Below are 7 gallium interstitials in crystals that contain nitrogen. For each one, the table gives maximum gap near the Fermi level and defect formation energy. The values come from PBE calculations in Quantum ESPRESSO.

| crystal | crystal structure | defect | max. gap near the Fermi level (eV) | defect formation energy (eV) |
|---|---|---|---|---|
| Ga3AlN4 | P3m1 | Ga interstitial, cell of 33 atoms | 1.0 | 9.09 |
| Al5GaN6 | Cm | Ga interstitial, cell of 37 atoms | 1.2 | 9.59 |
| GaN | wurtzite | Ga interstitial, cell of 37 atoms | 1.0 | 9.18 |
| GaAlN2 | P3m1 | Ga interstitial, cell of 49 atoms | 1.2 | 8.68 |
| ScAlGa2N4 | P-42m | Ga interstitial, cell of 33 atoms | 0.8 | 5.51 |
| AlGaIn2N4 | Pm | Ga interstitial, cell of 33 atoms | 0.8 | 4.92 |
| AlGa5In2N8 | Pm | Ga interstitial, cell of 33 atoms | 0.9 | 6.36 |

The Ga interstitial in Al5GaN6 has the highest defect formation energy, at 9.59 eV. The Ga interstitial in AlGaIn2N4 has the lowest, at 4.92 eV. Sort the crystals by defect formation energy. The maximum gap near the Fermi level then mostly rises along the list. So a higher defect formation energy tends to go with a larger maximum gap near the Fermi level. The tendency does not hold for the Ga interstitial in GaN and the Ga interstitial in GaAlN2. The defect formation energy is 9.18 eV for the Ga interstitial in GaN and 8.68 eV for the Ga interstitial in GaAlN2. The maximum gap near the Fermi level is 1.0 eV for the Ga interstitial in GaN and 1.2 eV for the Ga interstitial in GaAlN2, so smaller for the Ga interstitial in GaN.

Defect energies are given for neutral defects, with atoms taken from or added to the pure elements.